Here we have 7 crystals of space group P-6m2. For each one the table gives the Debye temperature, c-axis thermal expansion coefficient at 300 K, heat capacity at 300 K and basal-plane product of resistivity and mean free path. These are calculated values, from PBEsol runs in VASP.

| crystal | elastic Debye temperature (K) | c-axis thermal expansion coefficient at 300 K (×10⁻⁶/K) | isobaric heat capacity at 300 K (J/(K·mol of atoms)) | basal-plane product of resistivity and mean free path (×10⁻¹⁶ Ω m²) |
|---|---|---|---|---|
| Au2SnBi | 151.44 | 10.40 | 25.52 | 10.20 |
| NiCu3 | 399.04 | 14.26 | 24.19 | 6.10 |
| Al3Ni | 350.69 | 10.22 | 23.47 | 9.73 |
| ZrHfN2 | 574.38 | 6.53 | 19.52 | 27.63 |
| ZrTiN2 | 721.10 | 7.13 | 18.90 | 22.96 |
| VWN2 | 712.71 | 5.17 | 18.59 | 8.62 |
| TiMoN2 | 858.56 | 3.74 | 18.12 | 20.08 |

A rough rule holds in this set. A higher Debye temperature tends to come with a lower heat capacity at 300 K. Treat it as a tendency only. Here is a case that breaks the rule. NiCu3 has a Debye temperature of 399.04 K, Al3Ni one of 350.69 K. So the Debye temperature is higher for NiCu3. Its heat capacity at 300 K is 24.19 J/(K·mol of atoms), though, and that is higher than 23.47 J/(K·mol of atoms) for Al3Ni. Split the table in two. The 4 crystals that contain nitrogen have a mean Debye temperature of 716.69 K. The others have a mean of 300.39 K.